### Calculated volume per atom, elastic constant C33 and elastic constant C44 of crystals of space group I4/mmm

The following table holds calculated values of the volume per atom, elastic constant C33 and elastic constant C44 for 19 crystals of space group I4/mmm. The calculations were done with MACE-MPA-0 in MACE.

```
crystal        volume per atom (Å³)  C33 (GPa)  C44 (GPa)
RbLaBi                        42.85         34        9.4
NaAgSe                        32.44         46        0.5
Mg3Pb2As2O2                   19.09         71       29.9
Sr4Bi2O                       32.02         77       20.8
SrGa2Pd2                      20.86         81       26.4
CsMn2B2                       19.17         83       12.0
Pb5Se4S                       29.66         99       14.3
Sc4Sb2O                       20.02        121        3.4
Gd2AsO2                       18.94        133        0.4
TaMn4Al8                      14.04        192       66.7
Ni3Cu4                        11.52        210       97.8
MnCo5Pd2                      12.45        236      113.6
Fe4Ni4Ir                      11.93        241      112.0
Ta2AlRuPb4O12                 13.02        245       69.0
TiNbSi4                       16.49        248       83.8
Ru2Ge3                        14.60        279       13.8
TaW2                          16.70        545      106.4
Hf3C2N                        12.16        589      194.2
Ta2NbC3                       11.27        722      170.7
```

The volume per atom ranges from 11.27 Å³ for Ta2NbC3 to 42.85 Å³ for RbLaBi. Where the elastic constant C33 is higher, the volume per atom is mostly smaller. Against this tendency, TaW2 has a higher elastic constant C33 than Ni3Cu4 (545 GPa against 210 GPa) and still a larger volume per atom (16.70 Å³ against 11.52 Å³).